### Calculated defect formation energy and density of states near the Fermi level of point defects in crystals that contain germanium

This memo reports the defect formation energy and density of states near the Fermi level of 12 point defects in crystals that contain germanium. All values were calculated with PBEsol using VASP.

| crystal | crystal structure | defect | defect formation energy (eV) | DOS within 0.4 eV of the Fermi level (states/eV per atom) |
|---|---|---|---|---|
| Ti3Co3Si2Ge | P-62m | Ge-on-Si antisite, cell of 27 atoms | 0.5 | 0.731 |
| ZnNi2Ge | Heusler | Zn vacancy, cell of 31 atoms | 0.7 | 0.539 |
| Pd4SiGe | P-6 | Ge vacancy (9-fold site), cell of 35 atoms | 2.4 | 0.337 |
| Pt2SiGe | Pmma | Ge-on-Pt antisite (next to 2 Ge and 4 Si), cell of 32 atoms | 3.6 | 0.312 |
| NaLiAu2Ge2 | Imm2 | Au vacancy, cell of 23 atoms | 1.3 | 0.284 |
| Pt2Ge | P-62m | Pt vacancy (10-fold site), cell of 26 atoms | -0.1 | 0.248 |
| PdPtGe | P-62m | Pd vacancy, cell of 26 atoms | 1.0 | 0.242 |
| Si4Ge3C | R3m | Si vacancy (site 1 of 4), cell of 31 atoms | 1.8 | 0.216 |
| Si5GeC2 | Amm2 | H interstitial, cell of 33 atoms | 0.8 | 0.199 |
| Si14GeC | P3m1 | Si vacancy (site 2 of 14), cell of 47 atoms | 2.8 | 0.138 |
| BeGeAs2 | P3m1 | H interstitial, cell of 37 atoms | 0.8 | 0.117 |
| Ge3Sn | Cm | Sn-on-Ge antisite (site 2 of 9), cell of 24 atoms | 0.1 | 0.099 |

From these data, no systematic connection between density of states near the Fermi level and defect formation energy can be identified. A mean defect formation energy of 2.0 eV is obtained for the 6 crystals that contain silicon, against 0.6 eV for all others.